## Crystals that contain zinc and their density and band gap

We calculated the density and band gap of 18 crystals that contain zinc with LDA. The runs were done in CP2K. The table shows the results.

```
crystal	structure	density (g/cm³)	band gap (eV)
ZnGa2GeO6	P-6m2	5.92	0.00
HgZnTe2	P3m1	7.09	0.00
MgZn5Te6	P-31m	6.68	0.00
Zn2Ge	antifluorite	6.68	0.00
ZnSiPbS4	R3m	4.73	0.00
Zn2HgTe3	I2_12_12_1	7.49	0.00
ZnHg3Te2Se2	Pm	7.65	0.00
ZnSnAs2	P-4m2	5.71	0.00
Zn2AlAgO4	I-42m	5.84	0.24
ZnCdSnO4	Imma	6.86	0.43
ZnPbO2	Pmma	7.29	0.70
ZnCd2Br4F2	P4/mmm	4.55	1.16
ZnSe	P6_3mc	5.49	1.24
Mg3Zn2CdO6	Cm	4.64	1.43
InGaZnO4	Imma	6.58	1.65
MgZn3Se2S2	C2	4.35	1.79
MgZn2SeS2	I-4m2	3.94	1.84
MgZnCdS3	C222_1	3.80	1.84
```

The largest value of the density is 7.65 g/cm³, for ZnHg3Te2Se2. The smallest is 3.80 g/cm³, for MgZnCdS3. The band gap and the density tend to move in opposite directions. A larger band gap mostly goes with a lower density. One exception is ZnPbO2. It has a larger band gap than ZnSiPbS4 (0.70 eV against 0.00 eV), but a higher density (7.29 g/cm³ against 4.73 g/cm³). Among the crystals, 4 contain sulfur. On average, their density is 4.21 g/cm³. The remaining crystals average 6.32 g/cm³. LDA usually gives volumes slightly smaller than measured. So its densities are slightly too high. Calculations like these cannot tell whether every crystal here can be made. Some are known only on paper.